We ran PBEsol calculations in VASP for 7 point defects in crystals that contain silicon. The table shows the resulting density of states near the Fermi level and defect formation energy.

| crystal | crystal structure | defect | DOS within 0.4 eV of the Fermi level (states/eV per atom) | defect formation energy (eV) |
|---|---|---|---|---|
| PdPt3Si3Ge | Pm | Pt vacancy (next to 1 Ge, 2 Pd, 2 Pt and 5 Si), cell of 31 atoms | 0.3 | 2.24 |
| Ti3NbSi4 | Pmmm | Si vacancy (site 1 of 2), +1% biaxial strain in the (001) plane, cell of 31 atoms | 0.7 | 2.23 |
| SiGe2Sn | R3m | Ge vacancy (next to 3 Si and 1 Sn), cell of 27 atoms | 0.2 | 1.41 |
| TaMo2Si2C5 | P3m1 | C vacancy (site 4 of 5), cell of 39 atoms | 0.5 | 1.39 |
| ScHfSi | P6_3/mmc | Hf vacancy, cell of 35 atoms | 0.8 | 0.10 |
| WSiC2 | P3m1 | C vacancy (next to 4 W), cell of 31 atoms | 0.3 | 0.03 |
| CoNi4Si10 | Immm | Co-on-Ni antisite (site 2 of 2), cell of 30 atoms | 0.2 | -0.75 |

The defect formation energy does not tell you much about the density of states near the Fermi level here. We see no clear trend. Compare the Pt vacancy in PdPt3Si3Ge and the Si vacancy in Ti3NbSi4. The defect formation energy is nearly equal (2.24 eV and 2.23 eV). The density of states near the Fermi level, however, is 0.3 states/eV per atom and 0.7 states/eV per atom. Each defect is neutral. Its energy counts atoms that are exchanged with the pure elements.